I calculated the formation energy, minimum optical phonon frequency, electron–phonon coupling constant and density of 6 crystals of space group P6_3/mmc with PBEsol, using the unnamed code, and put the results in the table below.

```json
[
  {"crystal": "Sc2In", "formation energy (eV/atom)": -0.4251, "min. optical phonon at Γ (cm⁻¹)": 69, "electron–phonon coupling λ": 0.38, "density (g/cm³)": 5.087},
  {"crystal": "Nb2AlC", "formation energy (eV/atom)": -0.5906, "min. optical phonon at Γ (cm⁻¹)": 84, "electron–phonon coupling λ": 0.36, "density (g/cm³)": 6.518},
  {"crystal": "Nb2GaC", "formation energy (eV/atom)": -0.6167, "min. optical phonon at Γ (cm⁻¹)": 83, "electron–phonon coupling λ": 0.38, "density (g/cm³)": 7.836},
  {"crystal": "Nb2InC", "formation energy (eV/atom)": -0.5188, "min. optical phonon at Γ (cm⁻¹)": 68, "electron–phonon coupling λ": 0.33, "density (g/cm³)": 8.381},
  {"crystal": "Hf2InN", "formation energy (eV/atom)": -1.1336, "min. optical phonon at Γ (cm⁻¹)": 50, "electron–phonon coupling λ": 0.33, "density (g/cm³)": 12.288},
  {"crystal": "NbPt3", "formation energy (eV/atom)": -0.6728, "min. optical phonon at Γ (cm⁻¹)": 85, "electron–phonon coupling λ": 0.41, "density (g/cm³)": 18.292}
]
```

As a rough trend, the entries with a higher minimum optical phonon frequency also have a larger electron–phonon coupling constant. One case that doesn't fit is Nb2AlC compared with Sc2In. The minimum optical phonon frequency of Nb2AlC is 84 cm⁻¹ and that of Sc2In is 69 cm⁻¹, but the electron–phonon coupling constant of Nb2AlC (0.36) is smaller than the 0.38 of Sc2In. Taking only the 3 crystals that contain indium, the average electron–phonon coupling constant is 0.35. The remaining crystals average 0.38.